**Results for arsenic-doped crystals: change in volume per atom, substitution energy and distance to the site's neighbours**

Using GPAW at the LDA level, I obtained the change in volume per atom, substitution energy and distance to the site's neighbours of 7 arsenic-doped crystals, as listed below.

```
crystal  crystal structure                                                              defect  change in volume (%)  substitution energy (eV)  mean distance to neighbours (Å)
ZnS                    R3m                                          As-doped, cell of 24 atoms                  1.11                       2.7                            2.358
SiC                   R-3m                                          As-doped, cell of 28 atoms                  0.31                       1.8                            1.964
Si9Ge                  R3m                                          As-doped, cell of 40 atoms                  0.03                       0.3                            2.419
Si7Ge                  R3m  As-doped, +1% biaxial strain in the (0001) plane, cell of 32 atoms                 −0.51                       0.3                            2.426
GaP            zinc blende                                          As-doped, cell of 32 atoms                  0.63                       0.2                            2.415
Cd2TeSe               P3m1                                          As-doped, cell of 36 atoms                 −1.39                       1.2                            2.536
Si2Ge                 P3m1                                          As-doped, cell of 48 atoms                  0.15                       0.4                            2.452
```

Among these crystals, the change in volume per atom of As-doped ZnS is largest, at 1.11 %, while that of As-doped Cd2TeSe is smallest, at −1.39 %. In most cases, the crystal with the larger change in volume per atom has the smaller distance to the site's neighbours. I note an exception in As-doped ZnS and As-doped SiC: As-doped ZnS has the larger change in volume per atom (1.11 %, against 0.31 % for As-doped SiC), while its distance to the site's neighbours of 2.358 Å is larger than the 1.964 Å of As-doped SiC. Each defect is neutral, and any atom added or removed is exchanged with its pure element.